# Calculated surface energy and net spin moment per atom of films with (110) faces

Calculations with PBEsol in Quantum ESPRESSO provided the surface energy and net spin moment per atom of 8 films with (110) faces, which are presented in the following table.

| crystal | crystal structure | film | surface energy (J/m²) | net moment per atom (μB) |
|---|---|---|---|---|
| VO2(110) | P4_2/mnm | 6.4 Å | 0.366 | 0.325 |
| CoAg2Sn(110) | F-43m | 4.5 Å | 0.912 | 0.304 |
| TiVN2(110) | P4/mmm | 6.2 Å | 1.349 | 0.130 |
| MnAl2Cu(110) | P4/mmm | 5.9 Å | 1.712 | 0.685 |
| CoCu3(110) | P4/mmm | 3.5 Å | 1.989 | 0.469 |
| FeNi2Pt(110) | Pmmm | 4.2 Å | 2.068 | 1.229 |
| Fe2NiPt(110) | Pmmm | 6.3 Å | 2.228 | 1.710 |
| Co4Rh(110) | I4/m | 4.0 Å | 2.976 | 1.694 |

In the majority of cases, the crystals of larger net spin moment per atom are also those of higher surface energy. An exception is VO2(110). Its net spin moment per atom (0.325 μB) is larger than that of TiVN2(110) (0.130 μB), yet its surface energy, 0.366 J/m², is lower than the 1.349 J/m² of TiVN2(110). With a net spin moment per atom of 1.710 μB, Fe2NiPt(110) stands at the top of the set. TiVN2(110) stands at the bottom, with 0.130 μB.